### Calculated density of states near the Fermi level and work function of films that contain germanium

This entry collects calculated values of the density of states near the Fermi level and work function for 7 films that contain germanium. All calculations were carried out in VASP at the revPBE level. The calculations start from structures that had already been relaxed at the PBE level.

```
crystal         crystal structure    film  DOS within 0.2 eV of the Fermi level (states/eV per atom)  work function (eV)
Pt2SiGe(100)                 Pmma   9.9 Å                                                      0.183               4.630
ZnAuGe2(100)               Pmn2_1   6.0 Å                                                      0.346               4.260
NiGe(100)                    Pnma  10.8 Å                                                      0.459               4.509
WMoSi2Ge2(010)               Amm2   7.0 Å                                                      0.689               4.210
CoIrSiGe(100)                P2_1  13.9 Å                                                      0.696               4.425
CoPtGe2(100)               Pmn2_1   5.4 Å                                                      0.717               4.530
TiTaSiGe(100)              Pmn2_1   5.2 Å                                                      0.901               4.291
```

Comparing the work function with the density of states near the Fermi level across the table reveals no evident trend. Among the crystals listed, Pt2SiGe(100) has the largest work function, at 4.630 eV, and WMoSi2Ge2(010) the smallest, at 4.210 eV.